## The band gap and interlayer binding energy of sheets that contain selenium

Here are 8 sheets that contain selenium, each with its band gap and interlayer binding energy as calculated using LDA in GPAW 26.7.0.

| crystal | form | band gap (eV) | binding energy of the two layers (J/m²) |
|---|---|---|---|
| In2SeS | turned 180°, S over Se | 1.3 | 0.069 |
| HfSeS | turned 180°, Se over Hf | 0.5 | 0.170 |
| TiSe2 | turned 180°, Se over Ti | 0.0 | 0.250 |
| GaSe | turned 180°, Se over a hollow | 1.5 | 0.144 |
| GaInSe2 | turned 180°, Se over a hollow | 1.0 | 0.158 |
| MoSe2 | parallel, Se over Se | 1.4 | 0.084 |
| WSe2 | parallel, Se over a hollow | 1.3 | 0.201 |
| BiAsTeSe2 | parallel, Te over Bi | 0.4 | 0.233 |

GaSe has the largest band gap in the table, 1.5 eV, and TiSe2 the smallest band gap, 0.0 eV. Where the interlayer binding energy is higher, the band gap is usually smaller. The trend is not without exceptions. The interlayer binding energy of GaSe is higher than that of In2SeS, 0.144 J/m² compared with 0.069 J/m², but the band gap of GaSe is larger: 1.5 eV against 1.3 eV.